The table lists 16 elemental crystals together with their volume per atom and density, as calculated with RPBE in the unnamed plane-wave code. RPBE usually gives volumes slightly larger than measured, and so densities that are slightly too low.

```json
[
  {"crystal": "Pt (P6/mmm)", "volume per atom (Å³)": 16.3, "density (g/cm³)": 19.84},
  {"crystal": "Pb (P6_3/mmc)", "volume per atom (Å³)": 33.2, "density (g/cm³)": 10.36},
  {"crystal": "Ni (fcc)", "volume per atom (Å³)": 11.2, "density (g/cm³)": 8.72},
  {"crystal": "Ru (diamond)", "volume per atom (Å³)": 20.7, "density (g/cm³)": 8.12},
  {"crystal": "Nb (fcc)", "volume per atom (Å³)": 19.1, "density (g/cm³)": 8.07},
  {"crystal": "Rh (diamond)", "volume per atom (Å³)": 21.5, "density (g/cm³)": 7.94},
  {"crystal": "Se (fcc)", "volume per atom (Å³)": 21.0, "density (g/cm³)": 6.24},
  {"crystal": "Ga (fcc)", "volume per atom (Å³)": 19.7, "density (g/cm³)": 5.88},
  {"crystal": "La (P6_3/mmc)", "volume per atom (Å³)": 39.5, "density (g/cm³)": 5.84},
  {"crystal": "Y (fcc)", "volume per atom (Å³)": 33.9, "density (g/cm³)": 4.35},
  {"crystal": "Se (diamond)", "volume per atom (Å³)": 33.0, "density (g/cm³)": 3.98},
  {"crystal": "Ca (bcc)", "volume per atom (Å³)": 44.5, "density (g/cm³)": 1.50},
  {"crystal": "Na (fcc)", "volume per atom (Å³)": 39.5, "density (g/cm³)": 0.97},
  {"crystal": "Mg (diamond)", "volume per atom (Å³)": 42.3, "density (g/cm³)": 0.95},
  {"crystal": "K (P6/mmm)", "volume per atom (Å³)": 81.3, "density (g/cm³)": 0.80},
  {"crystal": "Li (fcc)", "volume per atom (Å³)": 21.0, "density (g/cm³)": 0.55}
]
```

Where the density is higher, the volume per atom is usually smaller. The trend does not hold for Pb compared with Ga. With 10.36 g/cm³ against 5.88 g/cm³, Pb has the higher density, but its volume per atom of 33.2 Å³ is larger than that of Ga, which is 19.7 Å³. Although the atoms of Pb take up more room than those of Ga, Pb is denser. Its mean atomic mass of 207 u, compared with 70 u for Ga, more than makes up for the larger volume, and that is the whole explanation. None of the other crystals reaches the density of Pt, which is 19.84 g/cm³, and none goes below that of Li, which is 0.55 g/cm³.